Density of states near the Fermi level, mean nearest-neighbour distance and surface energy of films with (0001) faces that contain titanium

Calculated values of density of states near the Fermi level, mean nearest-neighbour distance and surface energy for 8 films with (0001) faces that contain titanium follow. All runs used PBEsol in Quantum ESPRESSO 7.5.

| crystal | crystal structure | film | DOS within 0.2 eV of the Fermi level (states/eV per atom) | mean nearest-neighbour distance (Å) | surface energy (J/m²) |
|---|---|---|---|---|---|
| Ti(0001) | hcp | 6.9 Å | 2.07 | 2.76 | 2.2 |
| Ti3Ag(0001) | P6_3/mmc | 7.2 Å | 1.85 | 2.79 | 1.9 |
| Ti3Pb(0001) | P6_3/mmc | 9.5 Å | 1.54 | 2.78 | 1.6 |
| Ti3Sn(0001) | P6_3/mmc | 9.4 Å | 1.48 | 2.78 | 1.7 |
| Ti2O3(0001) | R-3c | 6.9 Å | 1.21 | 1.91 | 1.8 |
| TiNi3(0001) | P6_3/mmc | 10.3 Å | 0.93 | 2.45 | 2.5 |
| Ti3S4(0001) | P6_3/m | 5.0 Å | 0.92 | 2.34 | 1.1 |
| TiCoO3(0001) | R-3 | 9.2 Å | 0.71 | 1.88 | 0.9 |

The density of states near the Fermi level is highest for Ti(0001) (2.07 states/eV per atom) and lowest for TiCoO3(0001) (0.71 states/eV per atom). As a rule, a higher density of states near the Fermi level goes with a larger mean nearest-neighbour distance in this table. Ti(0001) runs against this: its density of states near the Fermi level is higher than that of Ti3Pb(0001) (2.07 states/eV per atom against 1.54 states/eV per atom), but its mean nearest-neighbour distance is smaller (2.76 Å against 2.78 Å).